The following table reports calculated minimum direct gaps for 10 crystals that contain phosphorus. The calculations were made with rSCAN, and VASP 6.6.1 was used throughout. Before these calculations, the structures were relaxed with a different method, r2SCAN. The column of mean atomic mass is derived from the chemical formulae rather than from the calculations.

| crystal | structure | mean atomic mass (u) | minimum direct gap (eV) |
|---|---|---|---|
| In3SbP2 | Imm2 | 88.0 | 0.28 |
| Ag6AsPO8 | P23 | 55.1 | 0.39 |
| AlGa2InP4 | Cm | 50.6 | 1.51 |
| InBP2 | R3m | 46.9 | 0.45 |
| Al5SbAs2P2 | R3m | 46.8 | 1.14 |
| B3SbAsP | Imm2 | 43.3 | 0.68 |
| InPO4 | Pnma | 35.0 | 3.81 |
| GaPO4 | I-4 | 27.4 | 5.74 |
| Mg3P2 | Pn-3m | 27.0 | 1.52 |
| AlB3P2N2 | Cm | 18.7 | 1.09 |

A tendency is apparent: the mean atomic mass is mostly lower in those crystals where the minimum direct gap is larger. The tendency does not hold for AlGa2InP4 and B3SbAsP. With a minimum direct gap of 1.51 eV, AlGa2InP4 lies above B3SbAsP at 0.68 eV, yet the mean atomic mass of AlGa2InP4 is higher, with 50.6 u against 43.3 u. The largest minimum direct gap in the table belongs to GaPO4 (5.74 eV). The smallest is that of In3SbP2 (0.28 eV).